Results for crystals of space group R-3m: densities of states near the Fermi level

For 16 crystals of space group R-3m, the table gives the densities of states near the Fermi level as we calculate them with PBEsol, using FLEUR. We add the mean atomic mass from the formula. It is not a result of the calculations.

```
crystal    mean atomic mass (u)  DOS within 0.2 eV of the Fermi level (states/eV per atom)
Ru6SiGe                    88.4                                                      1.180
TiRh                       75.4                                                      0.971
FePt                      125.5                                                      0.763
MgCoO2                     28.8                                                      0.661
NiSnTe2                   108.2                                                      0.647
HfTiO2                     64.6                                                      0.620
TlBi                      206.7                                                      0.579
Tl4As3                    148.9                                                      0.544
SnBi3                     186.4                                                      0.536
TaSiGe2                    88.6                                                      0.422
CoAuC4                     50.7                                                      0.393
Rh4AsP                     86.3                                                      0.332
Zn                         65.4                                                      0.315
Zr4CN3                     52.4                                                      0.296
Cu3Ag2                     81.3                                                      0.285
Ta2Nb2WB5                  78.6                                                      0.251
```

The mean atomic mass does not follow the density of states near the Fermi level in any clear way in this set. The density of states near the Fermi level ranges from 0.251 states/eV per atom for Ta2Nb2WB5 to 1.180 states/eV per atom for Ru6SiGe.